## Calculated change in volume per atom and distance to the site's neighbours of point defects in crystals that contain zinc

Using SevenNet-l3i5 as implemented in SevenNet, we computed the change in volume per atom and distance to the site's neighbours of 11 point defects in crystals that contain zinc. The table below summarizes these values.

| crystal | crystal structure | defect | change in volume (%) | mean distance to neighbours (Å) |
|---|---|---|---|---|
| ZnO | wurtzite | N-doped, cell of 36 atoms | -0.2 | 1.96 |
| MgZn3O4 | Pm | 6.25% N | 0.1 | 1.99 |
| MgZnO2 | P3m1 | Li-doped, cell of 36 atoms | -0.5 | 2.02 |
| ZnCdO2 | P3m1 | 11.1% Sn | 0.2 | 2.11 |
| Mg4ZnO5 | R-3m | 6.67% F | 1.9 | 2.29 |
| ZnS | P6_3mc | Al-doped, cell of 36 atoms | 0.2 | 2.30 |
| Zn4CdTeS4 | R3m | 25% Ga | 3.5 | 2.43 |
| NaZnAs | P4/nmm | Ga-doped, cell of 24 atoms | 1.3 | 2.60 |
| Zn6Te2SeS3 | P3m1 | Sb-doped, cell of 36 atoms | 2.1 | 2.60 |
| Zn2InCuSe4 | I-42m | Hg-doped, cell of 32 atoms | 2.6 | 2.69 |
| Zn | hcp | 2.78% Cd | 1.7 | 2.89 |

Of all the entries, Zn4CdTeS4 with 25% Ga reaches the largest change in volume per atom, 3.5 %, whereas Li-doped MgZnO2 shows the smallest, -0.5 %. Crystals with a larger change in volume per atom tend to have a larger distance to the site's neighbours as well. Compare Zn4CdTeS4 with 25% Ga with Zn with 2.78% Cd. The change in volume per atom is larger for Zn4CdTeS4 with 25% Ga (3.5 % against 1.7 %), but the distance to the site's neighbours of Zn4CdTeS4 with 25% Ga is smaller (2.43 Å against 2.89 Å). The 5 crystals that contain oxygen have a mean change in volume per atom of 0.3 %, while the others average 1.9 %.